**Net spin moments per atom of crystals of two elements**

The net spin moments per atom given below for 21 crystals of two elements were obtained from PBE calculations performed with FLEUR. The crystal structures had previously been relaxed with PBEsol. The mean atomic mass listed in the table is not a calculated quantity but follows directly from the chemical formula.

| crystal | net moment per atom (μB) | mean atomic mass (u) |
|---|---|---|
| MnGa4 (Im-3m) | 0.000 | 67 |
| TiCu (Pmma) | 0.000 | 56 |
| CoAg4 (I4/m) | 0.000 | 98 |
| NiAg (R-3m) | 0.120 | 83 |
| Co3W (Cu3Au type) | 0.135 | 90 |
| Co3Sn2 (R-3m) | 0.267 | 83 |
| CoMo3 (Immm) | 0.321 | 87 |
| VO2 (P4_2/mnm) | 0.329 | 28 |
| NiPt (Imm2) | 0.484 | 127 |
| NiPd (WC type) | 0.529 | 83 |
| Mn3Se2 (P4mm) | 1.175 | 65 |
| GdCu5 (P6/mmm) | 1.207 | 79 |
| MnGa (P4/mmm) | 1.214 | 62 |
| Co6Ru (Cmcm) | 1.299 | 65 |
| AlFe3 (Cu3Au type) | 1.682 | 49 |
| FeCo3 (Pmmm) | 1.807 | 58 |
| NdS (rock salt) | 1.836 | 88 |
| HoP (rock salt) | 1.946 | 98 |
| FeCo (I4_1/amd) | 1.997 | 57 |
| Fe13Co3 (P4/mmm) | 2.232 | 56 |
| CaEu (P4/mmm) | 3.769 | 96 |

A mean net spin moment per atom of 1.929 μB is found for the 4 crystals that contain iron, and a mean of 0.861 μB for all others. No clear relation between the net spin moment per atom and the mean atomic mass is apparent in this table.